**Results for birefringences of crystals of space group R-3**

In the table that follows, 10 crystals of space group R-3 are listed together with their birefringences, as calculated with r2SCAN+D3(BJ) in the unnamed plane-wave code. The geometries had been obtained in advance by relaxation with r2SCAN. The column of mean atomic masses is derived from the formulae and does not depend on the calculations.

| crystal | birefringence, extraordinary less ordinary index | mean atomic mass (u) |
|---|---|---|
| HfCdO3 | -0.08 | 67.78 |
| SrHfO3 | -0.09 | 62.82 |
| HfZnO3 | -0.12 | 58.37 |
| MgHfO3 | -0.14 | 50.16 |
| MgSnO3 | -0.09 | 38.20 |
| ZnGeO3 | -0.04 | 37.20 |
| Al3InO6 | -0.10 | 29.18 |
| MgGeO3 | -0.08 | 28.99 |
| Al3GaO6 | -0.07 | 24.67 |
| ScAl3O6 | -0.11 | 22.19 |

The values of the birefringence extend from -0.14, obtained for MgHfO3, up to -0.04, obtained for ZnGeO3. No clear relation between the birefringence and the mean atomic mass can be discerned in this table.